Computed c-axis phonon-limited resistivity at 300 K and density of crystals that contain nitrogen

For 16 crystals that contain nitrogen, we calculated c-axis phonon-limited resistivity at 300 K and density with r2SCAN as implemented in the unnamed plane-wave code, and the results are collected below.

```json
[
  {"crystal": "Ti3N2", "structure": "R-3m", "c-axis phonon-limited resistivity at 300 K (μΩ cm)": 30.6, "density (g/cm³)": 5.1},
  {"crystal": "Ti2InN", "structure": "R3m", "c-axis phonon-limited resistivity at 300 K (μΩ cm)": 73.9, "density (g/cm³)": 6.5},
  {"crystal": "Zr3N", "structure": "P6_322", "c-axis phonon-limited resistivity at 300 K (μΩ cm)": 43.7, "density (g/cm³)": 6.5},
  {"crystal": "Zr4CN2", "structure": "I4/mmm", "c-axis phonon-limited resistivity at 300 K (μΩ cm)": 40.1, "density (g/cm³)": 6.8},
  {"crystal": "V3MoN4", "structure": "P-6m2", "c-axis phonon-limited resistivity at 300 K (μΩ cm)": 8.7, "density (g/cm³)": 7.1},
  {"crystal": "TiMoN2", "structure": "P312", "c-axis phonon-limited resistivity at 300 K (μΩ cm)": 123.6, "density (g/cm³)": 7.3},
  {"crystal": "NbN", "structure": "P-62m", "c-axis phonon-limited resistivity at 300 K (μΩ cm)": 15.6, "density (g/cm³)": 7.7},
  {"crystal": "HfTi2N3", "structure": "P-3m1", "c-axis phonon-limited resistivity at 300 K (μΩ cm)": 23.4, "density (g/cm³)": 8.5},
  {"crystal": "HfNb5N6", "structure": "P-6m2", "c-axis phonon-limited resistivity at 300 K (μΩ cm)": 46.6, "density (g/cm³)": 9.3},
  {"crystal": "TaNb5N6", "structure": "P-6m2", "c-axis phonon-limited resistivity at 300 K (μΩ cm)": 21.3, "density (g/cm³)": 9.5},
  {"crystal": "TaVN2", "structure": "P-6m2", "c-axis phonon-limited resistivity at 300 K (μΩ cm)": 24.2, "density (g/cm³)": 11.1},
  {"crystal": "ZrHf3N4", "structure": "I4/mmm", "c-axis phonon-limited resistivity at 300 K (μΩ cm)": 18.9, "density (g/cm³)": 12.1},
  {"crystal": "ZrHf3N4", "structure": "P4/mmm", "c-axis phonon-limited resistivity at 300 K (μΩ cm)": 18.7, "density (g/cm³)": 12.1},
  {"crystal": "TiW2N3", "structure": "P-6m2", "c-axis phonon-limited resistivity at 300 K (μΩ cm)": 60.8, "density (g/cm³)": 12.7},
  {"crystal": "Hf4CN3", "structure": "I4/mmm", "c-axis phonon-limited resistivity at 300 K (μΩ cm)": 23.4, "density (g/cm³)": 13.5},
  {"crystal": "W3N", "structure": "P6_322", "c-axis phonon-limited resistivity at 300 K (μΩ cm)": 48.2, "density (g/cm³)": 17.8}
]
```

- Sorting the table by density does not bring the c-axis phonon-limited resistivity at 300 K into any clear order.
- Of all entries, TiMoN2 has the highest c-axis phonon-limited resistivity at 300 K, at 123.6 μΩ cm, and V3MoN4 the lowest, at 8.7 μΩ cm.
- Taking the 5 crystals that contain titanium on their own gives a mean c-axis phonon-limited resistivity at 300 K of 62.5 μΩ cm, against 28.1 μΩ cm for the others.